Using WC in SIESTA 5.4.2, we calculated the band gap and mean nearest-neighbour distance of 8 crystals that contain oxygen, and the results are collected in the table below. The mean atomic mass is given by the formula of each crystal, not by the calculations.

\begin{tabular}{lrrrr}
\hline
crystal & structure & band gap (eV) & mean nearest-neighbour distance (Å) & mean atomic mass (u) \\
\hline
SiGeSn2O8 & P-1 & 1.01 & 1.8696 & 38.8 \\
CuRhO2 & R-3m & 0.66 & 1.8875 & 49.6 \\
SiO2 & P6\_222 & 5.68 & 1.6212 & 20.0 \\
Na2SO4 & Fddd & 5.03 & 1.7475 & 20.3 \\
HgGeO3 & R32 & 0.00 & 2.0101 & 64.2 \\
Cs2TaNbO6 & Pmm2 & 1.76 & 2.1057 & 63.6 \\
BaCaSn2O6 & Fm-3m & 0.66 & 2.2231 & 51.1 \\
GeSn3O8 & Immm & 0.28 & 1.9919 & 46.4 \\
\hline
\end{tabular}

No crystal in the table has a mean nearest-neighbour distance above that of BaCaSn2O6, which comes to 2.2231 Å, and none falls below that of SiO2, at 1.6212 Å. On the whole, crystals with a larger mean nearest-neighbour distance also have a higher mean atomic mass, though the rule is not strict. The comparison of BaCaSn2O6 with HgGeO3 goes against the trend. With 2.2231 Å to 2.0101 Å, BaCaSn2O6 has the larger mean nearest-neighbour distance, but with 51.1 u to 64.2 u, its mean atomic mass is the lower of the two. The mean nearest-neighbour distance of HgGeO3 (2.0101 Å) is close to that of GeSn3O8 (1.9919 Å), but the mean atomic mass is not: 64.2 u for HgGeO3, 46.4 u for GeSn3O8.